Calculations with r2SCAN+rVV10 in VASP provided the band gaps for the 12 crystals of space group Cc in the following table. Before these calculations, all structures had been relaxed with r2SCAN. The column of mean atomic mass derives from the chemical formula rather than from the calculations.

| crystal | mean atomic mass (u) | band gap (eV) |
|---|---|---|
| PNO | 20.33 | 5.772 |
| Mg2SiGeO6 | 24.53 | 4.120 |
| AsNO | 34.98 | 3.051 |
| MgZn3O4 | 35.56 | 1.778 |
| YZnSiN3 | 37.40 | 2.550 |
| AlGaS3 | 38.58 | 2.747 |
| ZnInSiN3 | 41.72 | 1.949 |
| SbNO | 50.59 | 1.679 |
| Ca2MgSe3 | 56.90 | 3.398 |
| Si2Ge3Sn | 65.46 | 0.601 |
| AlGaInAs3 | 72.72 | 1.095 |
| Nb2AsP | 72.93 | 0.000 |

Of all entries, PNO has the largest band gap (5.772 eV) and Nb2AsP the smallest (0.000 eV). Crystals with a higher mean atomic mass mostly have a smaller band gap.

This does not hold for Ca2MgSe3 and MgZn3O4. The mean atomic mass of Ca2MgSe3 is higher (56.90 u against 35.56 u), while its band gap is larger (3.398 eV against 1.778 eV). For PNO 5.772 eV, AsNO 3.051 eV, SbNO 1.679 eV, which differ only in one element taken down a group, the band gap drops at each step.